### Computed formation energy, volume per atom and density of crystals of space group Immm

For 15 crystals of space group Immm, we calculated formation energy, volume per atom and density with PBE as implemented in VASP 6.6.1, and the results are collected below. The mean atomic mass simply comes from the formula and is not an output of the calculations.

<table>
<tr><th>crystal</th><th>formation energy (eV/atom)</th><th>volume per atom (Å³)</th><th>density (g/cm³)</th><th>mean atomic mass (u)</th></tr>
<tr><td>ZrGe2O6</td><td>-1.71</td><td>10.370</td><td>5.915</td><td>37</td></tr>
<tr><td>CdAg2</td><td>-0.05</td><td>18.873</td><td>9.624</td><td>109</td></tr>
<tr><td>HfGe3O8</td><td>-2.03</td><td>10.566</td><td>6.867</td><td>44</td></tr>
<tr><td>InSbSe3</td><td>-0.20</td><td>26.065</td><td>6.033</td><td>95</td></tr>
<tr><td>Lu2In3N5</td><td>-0.56</td><td>13.225</td><td>9.598</td><td>76</td></tr>
<tr><td>Co2NiSi6</td><td>-0.46</td><td>12.920</td><td>4.928</td><td>38</td></tr>
<tr><td>Ni3CuSn2</td><td>-0.12</td><td>14.890</td><td>8.867</td><td>80</td></tr>
<tr><td>Fe3Ni2</td><td>-0.01</td><td>11.428</td><td>8.280</td><td>57</td></tr>
<tr><td>YSc2Al2N5</td><td>-1.37</td><td>11.204</td><td>4.488</td><td>30</td></tr>
<tr><td>SnPb2TeS2</td><td>-0.42</td><td>28.873</td><td>6.948</td><td>121</td></tr>
<tr><td>ScTi2N3</td><td>-1.79</td><td>10.148</td><td>4.983</td><td>30</td></tr>
<tr><td>SiGe3O8</td><td>-1.84</td><td>9.313</td><td>5.556</td><td>31</td></tr>
<tr><td>Ta3W2C5</td><td>-0.30</td><td>10.931</td><td>14.743</td><td>97</td></tr>
<tr><td>Au2Pd3</td><td>-0.07</td><td>16.319</td><td>14.514</td><td>143</td></tr>
<tr><td>CoPt2Si6</td><td>-0.46</td><td>15.061</td><td>7.566</td><td>69</td></tr>
</table>

Of all entries, Ta3W2C5 has the highest density, at 14.743 g/cm³, and YSc2Al2N5 the lowest, at 4.488 g/cm³. The density and the mean atomic mass tend to go up together: where the density is higher, the mean atomic mass is mostly higher as well. The tendency does not hold for Lu2In3N5 compared with SnPb2TeS2. Although the density of Lu2In3N5 is higher, at 9.598 g/cm³ against 6.948 g/cm³, its mean atomic mass of 76 u is lower than the 121 u of SnPb2TeS2. SnPb2TeS2 is less dense than Lu2In3N5 even though its atoms are heavier. The reason is that they take up more room, 28.873 Å³ per atom against 13.225 Å³. Measured volumes are usually slightly smaller than those from PBE. The densities here are therefore likely slightly too low.